**A table of volume per atom and density for crystals that contain gallium**

For this exercise we took 13 crystals that contain gallium and calculated their volume per atom and density with SevenNet-0, using SevenNet. The results are in the table. The mean atomic mass depended only on the formula, so it was not part of the calculated results.

```
crystal             volume per atom (Å³)  density (g/cm³)  mean atomic mass (u)
GaFe2N3 (Imm2)                    10.380            5.957                  37.2
GaInN2 (C2/m)                     11.621            7.593                  53.1
YGaN2 (C2/m)                      12.362            6.268                  46.7
Al3Ga2In3N8 (P3m1)                12.854            5.465                  42.3
Li2GaAu (F-43m)                   15.318            7.604                  70.1
Al2Ga2As3P (Fmm2)                 22.880            4.075                  56.1
GaAl3As4 (P-43m)                  23.574            3.965                  56.3
Al2GaAs3 (I-4m2)                  23.594            4.087                  58.1
AlGaIn3P5 (Imm2)                  24.020            4.120                  59.6
GaInAs2 (R3m)                     26.756            5.188                  83.6
GaInTl2Se4 (I-42m)                28.854            6.540                 113.6
LiGaTe2 (I-42d)                   30.793            4.474                  83.0
GaInBi2 (R3m)                     36.881            6.782                 150.6
```

When we sorted the crystals by volume per atom, the mean atomic mass mostly rose along with it: where the volume per atom was larger, the mean atomic mass was usually higher too. The trend did not hold for every pair. Al3Ga2In3N8 had the larger volume per atom (12.854 Å³ against 11.621 Å³), yet its mean atomic mass (42.3 u) was lower than that of GaInN2 (53.1 u). A second case that broke the pattern involved GaAl3As4 and Li2GaAu. For GaAl3As4 we obtained a volume per atom of 23.574 Å³ and a mean atomic mass of 56.3 u, and for Li2GaAu a volume per atom of 15.318 Å³ and a mean atomic mass of 70.1 u. So GaAl3As4 had the larger volume per atom, but its mean atomic mass was lower. The volume per atom was largest for GaInBi2 at 36.881 Å³ and smallest for GaFe2N3 at 10.380 Å³. We split the table into two groups. The 4 crystals that contain nitrogen had a mean volume per atom of 11.804 Å³, and the rest had a mean of 25.852 Å³.